Computed Young's modulus, longitudinal speed of sound and lattice parameter a of selected crystals of space group P1

For 8 crystals of space group P1, the table lists Young's modulus, longitudinal speed of sound and lattice parameter a as calculated at the rigid-ion Morse level in LAMMPS 22 Jul 2025.

```
crystal,Young's modulus (GPa),longitudinal speed of sound (km/s),a (Å)
CaMgGe4O10,186.5,7.1,5.29
Li2Al2Si3GeO12,165.3,8.1,5.38
Li2Al2SiGe3O12,133.7,6.8,5.57
Li4Si3GeO10,100.6,6.9,4.88
MgZn3Si2Ge2O12,94.3,5.1,5.38
TiSiSnO6,85.5,5.4,5.10
Ba4Si3GeO12,51.0,3.8,4.63
Ba4SiGe3O12,45.8,3.5,4.66
```

I see a general tendency for Young's modulus and lattice parameter a to increase together. The tendency does not hold for CaMgGe4O10 and Li2Al2SiGe3O12. Although CaMgGe4O10 has the higher Young's modulus, 186.5 GPa compared with 133.7 GPa, its lattice parameter a of 5.29 Å is smaller than the 5.57 Å of Li2Al2SiGe3O12. Li2Al2SiGe3O12 has the largest lattice parameter a in the table, at 5.57 Å, and Ba4Si3GeO12 the smallest, at 4.63 Å.

These results say nothing about whether each crystal can actually be made. Some of them exist only on paper.